**Crystals of space group P1: density and band gap**

Calculation setup: PBE, code VASP. The table gives density and band gap for 19 crystals of space group P1. Note on the mass column: it is determined by the formula and involves no calculation.

```
crystal        density (g/cm³)  mean atomic mass (u)  band gap (eV)
SiGeTeS3                  3.25                 54.08            1.5
Cs4GaB3Se12               4.07                 79.07            1.6
Al6GaInB4As12             4.33                 53.70            0.5
Al2In2As3P                4.38                 67.42            0.7
Al3GaIn2P2N4              4.55                 41.52            1.4
Ga5SbAsP3                 4.61                 63.82            0.8
Li3SbTe4O12               4.74                 42.25            2.4
Al3Ga2InSb6               4.75                 88.81            0.4
HfSnTeSe2S                4.75                102.47            0.7
MgSi2Ge2Sn3N8             5.43                 43.37            1.1
In4As2PN                  5.45                 81.76            0.0
Al5InWO12                 5.49                 32.92            2.9
CoCuAs2P2                 5.73                 55.71            0.0
W2MoTeO12                 5.90                 48.95            0.8
TaNbSb2O10                6.56                 48.38            2.1
TaVTe5Se3                 6.79                110.68            0.0
Ga3In5O12                 6.99                 48.76            1.1
TaNb3P4                   7.60                 72.95            0.0
Hf2NbWO8                  9.38                 63.48            0.0
```

Mean atomic mass and band gap run against each other here: a higher mean atomic mass mostly comes with a smaller band gap. Compare Cs4GaB3Se12 with Al6GaInB4As12: mean atomic mass 79.07 u against 53.70 u, so Cs4GaB3Se12 has the higher mean atomic mass. Its band gap, 1.6 eV, is still larger than the 0.5 eV of Al6GaInB4As12.

As a rule, PBE volumes are slightly above the measured ones, so the densities are slightly below.